**Results for crystals of space group P422: formation energy and band gap**

I have now computed formation energy and band gap for 7 crystals of space group P422 with PBEsol, running GPAW 26.7.0, and the results are collected in the following table. The mean atomic mass in the table is not a calculated result. It follows directly from the formula of each crystal.

| crystal | formation energy (eV/atom) | mean atomic mass (u) | band gap (eV) |
|---|---|---|---|
| ZrHfSn2O8 | −2.59 | 52.9 | 3.0 |
| Na4SrCaV8O24 | −2.44 | 26.6 | 2.9 |
| ZrHfSi2O8 | −3.10 | 37.8 | 3.5 |
| HfTi2GeO8 | −2.64 | 39.6 | 0.5 |
| WSnTe8 | 0.05 | 132.3 | 0.0 |
| ZrHfGe2O8 | −2.63 | 45.2 | 3.6 |
| Al8CoCu2Rh | −0.37 | 42.1 | 0.0 |

On the whole, a smaller band gap is mostly found in the crystals whose formation energy is higher. The trend fails for ZrHfSn2O8 and HfTi2GeO8. ZrHfSn2O8 leads in formation energy, −2.59 eV/atom to −2.64 eV/atom, and yet its band gap of 3.0 eV is larger than the 0.5 eV of HfTi2GeO8. Averaged over the 3 crystals that contain zirconium, the band gap is 3.4 eV. For the rest it is 0.8 eV.